### Computed band gaps across crystals of space group Pm that contain nitrogen

This table gathers calculated values of band gaps for 12 crystals of space group Pm that contain nitrogen. The calculations used LDA and were run in GPAW. Before the calculations, the structures were relaxed using PBE. We list the mean atomic mass for reference. It follows from the formula.

```
crystal      mean atomic mass (u)  band gap (eV)
YAlGa2N4                       39          1.582
AlGa3In2N6                     46          0.586
Hf2GeN4                        69          1.256
AlGaInBN4                      35          1.457
Ga5InN6                        46          0.965
SiGeSnN4                       39          1.431
ScGa3In2N6                     47          0.653
AlB5Sb3N3                      41          0.000
MgPdPt2N3F3                    62          0.000
Al3InN4                        31          2.020
Si2GeSn3N8                     43          0.944
AlGa5As5N                      64          0.000
```

Crystals with a higher mean atomic mass tend to have a smaller band gap. Hf2GeN4 and AlB5Sb3N3 go against this trend: Hf2GeN4 has the higher mean atomic mass of the two (69 u against 41 u), yet its band gap is larger (1.256 eV against 0.000 eV).

Whether each of these crystals can actually be made is not settled by such calculations, and some are known only on paper.